Here 12 point defects in crystals that contain nitrogen appear with their distance to the site's neighbours, change in volume per atom and substitution energy, each computed with PBEsol using VASP.

```
crystal,crystal structure,defect,mean distance to neighbours (Å),change in volume (%),substitution energy (eV)
Sc3InN4,P4/mmm,"Si-doped, cell of 32 atoms",2.06,-2.64,-1.226
ZrTiN2,P4/mmm,"Pb-doped, cell of 32 atoms",2.42,4.02,6.774
NaNO2,Imm2,"F-doped, cell of 32 atoms",1.89,0.63,-0.089
Mg2AlIN2,I-4m2,"Li-doped, cell of 30 atoms",2.08,-0.95,2.037
TiN,rock salt,"Lu-doped, cell of 32 atoms",2.20,2.32,0.794
HfTi3N4,R-3m,"Zr-doped, cell of 32 atoms",2.20,1.78,0.206
Ga4PN3,P3m1,"Mg-doped, cell of 32 atoms",2.05,0.32,-1.240
Si2Ge3SnN8,Pm,"Ga-doped, cell of 28 atoms",1.92,2.65,2.886
Zr3Ge3N8,R-3m,"C-doped, cell of 28 atoms",2.12,1.04,3.482
Sc2AlInN4,Pmm2,"Cd-doped, cell of 32 atoms",2.37,2.51,3.929
VWN2,Pmm2,"Mo-doped, cell of 32 atoms",2.15,-0.15,-0.354
TaW2N3,R32,"Bi-doped, +2% biaxial strain in the (0001) plane, cell of 24 atoms",2.42,3.06,6.062
```

In most pairs of crystals, the one with the larger change in volume per atom also has the higher substitution energy. F-doped NaNO2 breaks the pattern relative to Li-doped Mg2AlIN2. Its change in volume per atom is larger (0.63 % against -0.95 %), and still its substitution energy is lower (-0.089 eV against 2.037 eV). Pb-doped ZrTiN2 has the largest change in volume per atom in the table, 4.02 %, and Si-doped Sc3InN4 the smallest, -2.64 %.

All defects here are neutral. Their energies assume that atoms are exchanged with the pure elements.